**Crystals with the rock-salt structure: minimum direct gap and volume per atom**

Set: 7 crystals with the rock-salt structure. Quantities: minimum direct gap and volume per atom. Source: LDA+SOC calculations in VASP. The column of mean atomic mass needs no calculation. The formula fixes it.

| crystal | mean atomic mass (u) | minimum direct gap (eV) | volume per atom (Å³) |
|---|---|---|---|
| SnSe | 98.84 | 0.2 | 25.665 |
| SnS | 75.38 | 0.2 | 23.097 |
| PbSe | 143.09 | 0.3 | 27.529 |
| BaSe | 108.15 | 1.7 | 34.131 |
| SrSe | 83.30 | 2.3 | 28.861 |
| MgSe | 51.64 | 2.5 | 19.662 |
| CaSe | 59.52 | 2.6 | 24.428 |

A higher mean atomic mass usually goes with a larger volume per atom in this table. Compare SnSe and SrSe. SnSe has the higher mean atomic mass, 98.84 u against 83.30 u. Its volume per atom, 25.665 Å³, is still smaller than the 28.861 Å³ of SrSe. Only one element is swapped, moving down its group. The volume per atom goes up step by step: MgSe 19.662 Å³, CaSe 24.428 Å³, SrSe 28.861 Å³, BaSe 34.131 Å³.